Calculated Fermi velocity and density of crystals of space group P6_3/mmc that contain silicon

Here you find 7 crystals of space group P6_3/mmc that contain silicon with their Fermi velocity and density, each calculated with PBE in GPAW 26.7.0.

```
crystal,mean Fermi velocity (×10⁵ m/s),density (g/cm³)
NiSi,6.813,4.6
CrSi,2.193,3.8
MnSi,3.478,4.0
RuSi,4.441,6.2
OsSi,2.676,10.3
CoSi,3.279,4.8
FeSi,2.780,4.4
```

The density is highest for OsSi, at 10.3 g/cm³, and lowest for CrSi, at 3.8 g/cm³. This set of crystals shows no clear link between Fermi velocity and density.